**Calculated work function and density of states near the Fermi level of films that contain niobium**

We begin with a table of 10 films that contain niobium, giving the work function and density of states near the Fermi level of each as calculated with PBE in the program VASP 6.6.1.

```
crystal              crystal structure                    film  work function (eV)  DOS within 0.2 eV of the Fermi level (states/eV per atom)
NbSi2(100)                      I4/mmm                   8.2 Å               4.457                                                       0.53
TaNb3(110)                       Fm-3m                   4.7 Å               4.439                                                       1.42
YNbSi4(010)                       Amm2                   7.3 Å               4.377                                                       0.59
Nb3Te4(0001)                    P6_3/m                   3.6 Å               4.331                                                       0.76
Ta5Nb5Si3Ge2(11-20)                  –  8 Å, Ge at the surface               4.209                                                       0.82
Ta2Nb3N5(11-20)                      –  8 Å, Ta at the surface               4.160                                                       0.45
TaNbCN(100)                       Imm2                   4.5 Å               4.017                                                       0.75
NbC(110)                   zinc blende                  13.7 Å               3.916                                                       0.47
Hf5Nb3W2C10(11-20)                   –   8 Å, W at the surface               3.824                                                       0.35
ScNb(11-20)                    WC type                   9.2 Å               3.096                                                       1.35
```

At one end of the range of work functions stands NbSi2(100), with 4.457 eV. At the other end is ScNb(11-20), with 3.096 eV. The work function does not follow the density of states near the Fermi level in any obvious way here. The 3 crystals that contain silicon have a mean work function of 4.348 eV, while the others average 3.969 eV.